**Films with (100) faces: minimum direct gap, ionisation energy and surface energy**

The 9 films with (100) faces in the table below are compared by their minimum direct gap, ionisation energy and surface energy, which were computed with SIESTA at the LDA level.

```
crystal          crystal structure    film  minimum direct gap (eV)  ionisation energy (eV)  surface energy (J/m²)
MgF2(100)                   rutile  13.9 Å                      6.5                     9.4                    1.1
TiO2(100)                   rutile   6.9 Å                      2.2                     8.0                    1.3
SnSiO4(100)                P-42_1m   8.9 Å                      1.8                     7.8                    1.4
HfTiO4(100)                  I-4m2   5.8 Å                      2.8                     6.8                    1.1
Cd2TeSe(100)                Pmn2_1   4.5 Å                      2.1                     5.8                    0.4
ZnO(100)                  P4_2/mnm   5.5 Å                      1.8                     5.7                    1.0
ZnHg2Te2Se(100)               Imm2   8.8 Å                      0.9                     5.3                    0.3
Pb2SeS(100)                 P4/nmm   8.6 Å                      1.1                     4.7                    0.5
K5Ba2Sb3(100)               I4/mmm  11.6 Å                      0.5                     2.0                    0.4
```

There is a tendency in the table for a higher surface energy to go together with a higher ionisation energy, even if not every crystal fits it. Not all crystals fit this pattern, as the case of SnSiO4(100) and MgF2(100) shows: the surface energy of SnSiO4(100) is higher (1.4 J/m² against 1.1 J/m²), while its ionisation energy is lower (7.8 eV against 9.4 eV).